Films with (10-10) faces compared by surface energy and mean nearest-neighbour distance

Calculations with SevenNet-l3i5, run in SevenNet 0.13.0, provide the surface energy and mean nearest-neighbour distance of the 9 films with (10-10) faces in the table below.

| crystal | crystal structure | film | surface energy (J/m²) | mean nearest-neighbour distance (Å) |
|---|---|---|---|---|
| Ga5InAs6(10-10) | P31m | 12.1 Å | 0.5 | 2.47 |
| Sc2CO(10-10) | R-3m | 5.6 Å | 2.4 | 2.09 |
| NiCu(10-10) | R-3m | 4.3 Å | 1.8 | 2.40 |
| LaYO3(10-10) | R32 | 6.9 Å | 0.7 | 2.21 |
| Nb2CN(10-10) | P-3m1 | 5.2 Å | 2.2 | 2.14 |
| CsTlI2(10-10) | P-3m1 | 4.5 Å | 0.1 | 3.56 |
| CoNi(10-10) | R-3m | 4.2 Å | 2.3 | 2.35 |
| In6SbAs3P2(10-10) | P31m | 6.4 Å | 0.5 | 2.61 |
| Cu5Pt(10-10) | P-3m1 | 9.1 Å | 1.6 | 2.50 |

The smallest mean nearest-neighbour distance belongs to Sc2CO(10-10) (2.09 Å), the largest mean nearest-neighbour distance to CsTlI2(10-10) (3.56 Å). When we move to crystals whose mean nearest-neighbour distance is larger, the surface energy mostly becomes lower. NiCu(10-10) runs against this tendency: its mean nearest-neighbour distance is larger than that of LaYO3(10-10) (2.40 Å against 2.21 Å), yet its surface energy is higher (1.8 J/m² against 0.7 J/m²). Although the mean nearest-neighbour distance of Ga5InAs6(10-10) (2.47 Å) almost equals that of Cu5Pt(10-10) (2.50 Å), their surface energies differ clearly: 0.5 J/m² against 1.6 J/m².